**Values of longitudinal speed of sound, Debye temperature and density for a set of crystals of space group C2/m that contain nitrogen**

Here we have 12 crystals of space group C2/m that contain nitrogen. For each one the table gives the longitudinal speed of sound, Debye temperature and density. These are calculated values, from SevenNet-0 runs in SevenNet.

| crystal | longitudinal speed of sound (km/s) | elastic Debye temperature (K) | density (g/cm³) |
|---|---|---|---|
| Sc3In2N5 | 7.15 | 569 | 5.97 |
| ZrHf5N6 | 5.64 | 401 | 12.53 |
| Y6ScInN8 | 6.74 | 513 | 5.87 |
| ZrHfTi4N6 | 7.58 | 607 | 7.25 |
| Zr3Ti2NbN6 | 7.84 | 580 | 6.68 |
| Zr2HfN3 | 6.59 | 476 | 9.22 |
| Zr2Hf3N5 | 6.04 | 436 | 10.96 |
| TaCd2N3 | 3.89 | 227 | 9.57 |
| Mg2TaN3 | 6.40 | 513 | 7.01 |
| Sc3Al2N5 | 10.09 | 850 | 4.14 |
| Ti6CN5 | 9.59 | 836 | 5.27 |
| YInN2 | 5.98 | 447 | 6.87 |

A rough rule holds in this set. A higher Debye temperature tends to come with a lower density. Treat it as a tendency only. Here is a case that breaks the rule. ZrHfTi4N6 has a Debye temperature of 607 K, Y6ScInN8 one of 513 K. So the Debye temperature is higher for ZrHfTi4N6. Its density is 7.25 g/cm³, though, and that is higher than 5.87 g/cm³ for Y6ScInN8. The mean density is 9.99 g/cm³ for the 4 crystals that contain hafnium. It is 6.42 g/cm³ for the others in the table.